## Elemental crystals: calculated density, volume per atom and Fermi velocity

The density, volume per atom and Fermi velocity of 9 elemental crystals were obtained from MS2 calculations performed with GPAW 26.7.0 and are collected in the table.

| crystal | density (g/cm³) | volume per atom (Å³) | mean Fermi velocity (×10⁵ m/s) |
|---|---|---|---|
| Ru (fcc) | 12.51 | 13.415 | 6.99 |
| Sn (Pm-3m) | 7.13 | 27.666 | 13.44 |
| V (bcc) | 6.34 | 13.346 | 3.92 |
| Bi (Pm-3m) | 10.44 | 33.255 | 17.58 |
| Al (fcc) | 2.76 | 16.234 | 15.14 |
| Bi (bcc) | 11.70 | 29.668 | 14.23 |
| Ti (fcc) | 4.61 | 17.239 | 3.48 |
| Te (Pm-3m) | 6.89 | 30.763 | 15.76 |
| Fe (bcc) | 8.39 | 11.048 | 4.69 |

The volume per atom ranges from 11.048 Å³ for Fe to 33.255 Å³ for Bi (Pm-3m). A tendency is observed for the volume per atom to be larger where the Fermi velocity is higher. A departure from this tendency is seen for Ru and Ti. Although the Fermi velocity of Ru (6.99 ×10⁵ m/s) is higher than that of Ti (3.48 ×10⁵ m/s), its volume per atom is smaller, at 13.415 Å³ against 17.239 Å³. For Al relative to Sn, too, the tendency is not observed. With 15.14 ×10⁵ m/s against 13.44 ×10⁵ m/s, the Fermi velocity of Al is higher, whereas its volume per atom of 16.234 Å³ is smaller than the value of 27.666 Å³ found for Sn.